For 7 crystals of space group Pmn2_1 that contain tellurium, formation energy and lattice parameter a were computed using PBE+D3(BJ) in VASP, and the results are collected below.

| crystal | formation energy (eV/atom) | a (Å) |
|---|---|---|
| Nb2TeS3 | −0.9841 | 3.28 |
| W2TeS3 | −0.7048 | 3.24 |
| ZrMoTe4 | −0.4478 | 3.49 |
| HfMoTe4 | −0.4108 | 3.49 |
| TiMoTe4 | −0.3990 | 3.41 |
| NbWTe4 | −0.2631 | 3.50 |
| NbBiTe4 | −0.1816 | 3.80 |

Broadly, where the formation energy is higher, the lattice parameter a is larger too. Not every pair fits. TiMoTe4 has −0.3990 eV/atom for the formation energy and ZrMoTe4 has −0.4478 eV/atom, but the lattice parameter a of TiMoTe4 (3.41 Å) is smaller than that of ZrMoTe4 (3.49 Å). Of all entries, NbBiTe4 has the largest lattice parameter a (3.80 Å) and W2TeS3 the smallest (3.24 Å).